# Computed mean nearest-neighbour distance and band gap for a set of crystals that contain barium

For 10 crystals that contain barium, the mean nearest-neighbour distance and band gap were calculated with PBE+D3 using SIESTA 5.4.2. The results are given in the table below. The mean atomic mass column was determined from the composition alone and did not depend on the calculations.

```
crystal,structure,mean nearest-neighbour distance (Å),mean atomic mass (u),band gap (eV)
BaSrO4,Pmmn,1.8960,48.16,2.54
BaSrO4,P4/mmm,1.8991,48.16,2.66
Ba2H3Se6N,P-62m,1.9419,63.79,0.18
BaSnF4,P4/nmm,2.3685,55.34,3.57
Ba3In2S3O3,Imm2,2.4336,71.44,0.64
Ba3CdF8,Pm-3m,2.5165,56.37,4.65
Ba2Sr3CdO6,Pmm2,2.5269,62.16,1.79
BaSnS2,P2_1/c,2.7553,80.04,1.65
BaCaMg4As4,P2/m,2.7620,57.43,1.22
BaCaMg4Bi4,P2/m,3.0275,111.05,0.43
```

When the crystals were compared pairwise, the one with the larger band gap usually had the lower mean atomic mass. Compared with BaSrO4 (Pmmn), Ba3CdF8 had a larger band gap (4.65 eV against 2.54 eV) but a higher mean atomic mass (56.37 u against 48.16 u), contrary to the trend.

Another exception concerned BaSnS2 and Ba2H3Se6N. The band gap of BaSnS2, 1.65 eV, was larger than the 0.18 eV of Ba2H3Se6N, whereas its mean atomic mass, 80.04 u, was higher than the 63.79 u found for Ba2H3Se6N. Of the crystals in the table, Ba3CdF8 had the largest band gap (4.65 eV) and Ba2H3Se6N the smallest band gap (0.18 eV).